The table below lists the maximum atomic spin moment and maximum gap near the Fermi level of 6 point defects in crystals that contain arsenic, all of which were calculated with PBEsol in VASP.

| crystal | crystal structure | defect | max. spin moment of an atom (μB) | max. gap near the Fermi level (eV) |
|---|---|---|---|---|
| NaAsF6 | R-3 | Mo-doped, cell of 32 atoms | 0.817 | 4.08 |
| AsI3 | – | Zr-doped, sheet, cell of 32 atoms | 0.472 | 2.00 |
| Al2In2AsP3 | Cm | As vacancy, +0.5% biaxial strain in the (001) plane, cell of 31 atoms | 0.151 | 0.99 |
| Al2AsP | R3m | P vacancy, −1% biaxial strain in the (0001) plane, cell of 27 atoms | 0.047 | 0.84 |
| Cs2SiAsP | Ima2 | P-on-Si antisite, cell of 30 atoms | 0.082 | 0.53 |
| AlGaAsP | Pmm2 | As interstitial, cell of 33 atoms | 0.136 | 0.43 |

As a rule, though not without exceptions, the crystals with a larger maximum gap near the Fermi level are also those with a larger maximum atomic spin moment. One pair that departs from this trend is the P vacancy in Al2AsP and the As interstitial in AlGaAsP. Although the maximum gap near the Fermi level of the P vacancy in Al2AsP is larger (0.84 eV compared with 0.43 eV), its maximum atomic spin moment of 0.047 μB is smaller than the 0.136 μB found for the As interstitial in AlGaAsP. Within the table, Mo-doped NaAsF6 has the largest maximum gap near the Fermi level, at 4.08 eV, while the As interstitial in AlGaAsP has the smallest, at 0.43 eV.